Crystals of space group F-43m: calculated density of states near the Fermi level and Fermi velocity

The following table reports calculated density of states near the Fermi level and Fermi velocity for 13 crystals of space group F-43m, obtained with LDA (VWN) in FLEUR. Prior to these calculations, the crystal structures were relaxed with PBE. The mean atomic mass listed in the table is not a calculated quantity but follows directly from the chemical formula.

```
crystal	DOS within 0.2 eV of the Fermi level (states/eV per atom)	mean atomic mass (u)	mean Fermi velocity (×10⁵ m/s)
Mn2FeCo	1.3	56	1.667
TiAlWMo	1.1	89	2.404
TiCu2Ag	0.9	71	3.056
NiCu2Ag	0.5	73	5.738
NiAu2Sn	0.6	143	6.079
LiMgAuPd	0.3	84	8.333
Au2PdSn	0.3	155	9.089
LiMgCdPd	0.4	63	9.208
LiMgHgPd	0.4	85	9.286
AgAu2Sn	0.3	155	9.628
InAu2Sn	0.5	157	11.169
Cu2AgSn	0.2	88	11.333
AlCu2Ag	0.3	65	12.396
```

With a density of states near the Fermi level of 1.3 states/eV per atom, Mn2FeCo stands at the upper end of the range, while Cu2AgSn, at 0.2 states/eV per atom, marks the lower end. The density of states near the Fermi level and the Fermi velocity are inversely correlated: where the density of states near the Fermi level is higher, the Fermi velocity is usually lower. For InAu2Sn and LiMgAuPd the trend is reversed: InAu2Sn has the higher density of states near the Fermi level of the two (0.5 states/eV per atom against 0.3 states/eV per atom), while its Fermi velocity is higher (11.169 ×10⁵ m/s against 8.333 ×10⁵ m/s).